# Sheets that contain indium: energy above the bulk and ionisation energy

Each row is one of 7 sheets that contain indium. The columns give the energy above the bulk and ionisation energy. These were calculated in VASP with HSE06+D3.

```
crystal           form  energy above the bulk (J/m²)  ionisation energy (eV)
InSiTe3       2 layers                         0.211                     5.6
InGeTe3   single layer                         0.208                     5.7
InSbS     single layer                         0.212                     5.8
In2TeSe       2 layers                         0.187                     5.9
InS           4 layers                         0.199                     6.4
AlIn2Se3  single layer                         0.181                     6.5
InBr3         3 layers                         0.132                     8.1
```

The ionisation energy and the energy above the bulk tend to move in opposite directions. A higher ionisation energy mostly goes with a lower energy above the bulk. Compare InSbS and InSiTe3. InSbS has a higher ionisation energy, 5.8 eV against 5.6 eV. Yet its energy above the bulk is higher, 0.212 J/m² against 0.211 J/m². The largest value of the energy above the bulk is 0.212 J/m², for InSbS. The smallest is 0.132 J/m², for InBr3.